**Density, c-axis lattice thermal conductivity at 300 K and mean nearest-neighbour distance across a set of crystals of space group P3m1**

UPET was used with PET-OMat-S to calculate density, c-axis lattice thermal conductivity at 300 K and mean nearest-neighbour distance. The calculations cover 17 crystals of space group P3m1. The table below gives the results. The column for mean atomic mass does not come from the calculations. It is derived from the formula of each crystal.

```
crystal	mean atomic mass (u)	density (g/cm³)	c-axis lattice thermal conductivity at 300 K (W/(m K))	mean nearest-neighbour distance (Å)
B2PN	16.7	3.1	49.0	1.70
AlGa7N8	39.2	5.6	109.6	1.95
B3SbAs2	50.7	5.4	162.5	2.11
YScAlN3	33.8	4.9	6.7	2.23
MgZn3S4	43.6	3.5	11.1	2.37
Al2InP3	43.6	3.2	17.9	2.41
Al6SbP5	36.5	2.7	9.5	2.41
Zn3Se2S	64.4	4.8	9.9	2.42
AlGa2As2P	57.9	4.2	23.0	2.43
Al2GaAs2P	50.8	3.7	22.0	2.43
AlGaSbP	62.4	4.1	16.3	2.49
ZnCd5S6	68.3	4.5	8.9	2.51
Ga2InSbAs2	87.6	5.2	3.4	2.59
ZnCd5Se6	91.8	5.3	5.5	2.63
Al5InSb6	81.7	4.3	8.8	2.71
MgCd3Te2Se2	96.8	5.0	3.8	2.74
ZnCd5Te6	116.1	5.5	4.0	2.82
```

Of all crystals in the table, B3SbAs2 has the highest c-axis lattice thermal conductivity at 300 K, with 162.5 W/(m K). Ga2InSbAs2 has the lowest, with 3.4 W/(m K). The data show an inverse tendency. A larger mean nearest-neighbour distance generally comes with a lower c-axis lattice thermal conductivity at 300 K.

AlGaSbP and YScAlN3 are an example of an exception. Although the mean nearest-neighbour distance of AlGaSbP is larger, at 2.49 Å against 2.23 Å, its c-axis lattice thermal conductivity at 300 K is higher, at 16.3 W/(m K) against 6.7 W/(m K). The comparison of AlGa2As2P with MgZn3S4 gives another exception. AlGa2As2P reaches the larger mean nearest-neighbour distance of the two, with 2.43 Å for AlGa2As2P and 2.37 Å for MgZn3S4. For c-axis lattice thermal conductivity at 300 K, the value of AlGa2As2P is higher, with 23.0 W/(m K) for AlGa2As2P and 11.1 W/(m K) for MgZn3S4.

Whether each crystal can be made is not determined by calculations of this kind. Some are known only on paper.